**Density and volume per atom for crystals that contain nitrogen**

Listed below are 8 crystals that contain nitrogen with their density and volume per atom. All values were calculated with PBE, using CP2K 2026.2.

| crystal | structure | density (g/cm³) | volume per atom (Å³) |
|---|---|---|---|
| Ta2W3C2N3 | P3m1 | 15.38 | 10.57 |
| Ta5VN3 | Cm | 14.23 | 12.93 |
| TiTa5N3 | Cm | 13.94 | 13.16 |
| GaFe3N | Pm-3m | 7.57 | 11.02 |
| Zr3VCN3 | Amm2 | 6.80 | 11.56 |
| SiGe2PbN4 | I-4 | 6.49 | 13.95 |
| NbAlN2 | P-3m1 | 6.24 | 9.84 |
| Al2GaN3 | I-4m2 | 4.15 | 11.04 |

No clear pattern links the volume per atom to the density among these crystals. In g/cm³, the density is 1.6605 times the mean atomic mass in u divided by the volume per atom in Å³. The smallest volume per atom is that of NbAlN2, 9.84 Å³. The largest is that of SiGe2PbN4, 13.95 Å³.